Listed below are 11 crystals that contain tungsten together with their elastic constant C33, Young's modulus and volume per atom, as calculated in UPET at the PET-MAD-S 1.6 level.

```
crystal              C33 (GPa)  Young's modulus (GPa)  volume per atom (Å³)
AlIr2W (P4/mmm)          349.8                 370.06                14.243
RhW (P4/mmm)             412.4                 312.34                14.636
Al5RuW2 (P4/mmm)         288.2                 205.66                14.786
Ti2Al12WMo (I4/mmm)      256.7                 212.37                15.102
Ti3Ru2W (P4/mmm)         338.3                 205.06                15.006
IrWO6 (P4/mmm)           568.0                 301.19                13.441
VWCN (R3m)               432.2                 309.96                 9.686
TaWMo2N4 (P3m1)          581.4                 170.75                12.183
NbW4MoC6 (P-6m2)         703.8                 511.58                10.695
NbAl2WN4 (P3m1)          545.2                 300.34                11.426
Ta3WMo4N4 (P4mm)         436.5                 358.78                12.274
```

Of the crystals listed, NbW4MoC6 has the highest elastic constant C33 (703.8 GPa) and Ti2Al12WMo the lowest (256.7 GPa). The volume per atom and the elastic constant C33 tend to move in opposite directions: a larger volume per atom mostly goes with a lower elastic constant C33. One case running against this is IrWO6, whose volume per atom (13.441 Å³) exceeds that of VWCN (9.686 Å³) while its elastic constant C33 (568.0 GPa) is higher than that of VWCN (432.2 GPa). Of the crystals in the table, 4 contain aluminium. Their elastic constant C33 averages 360.0 GPa, against 496.1 GPa for the others.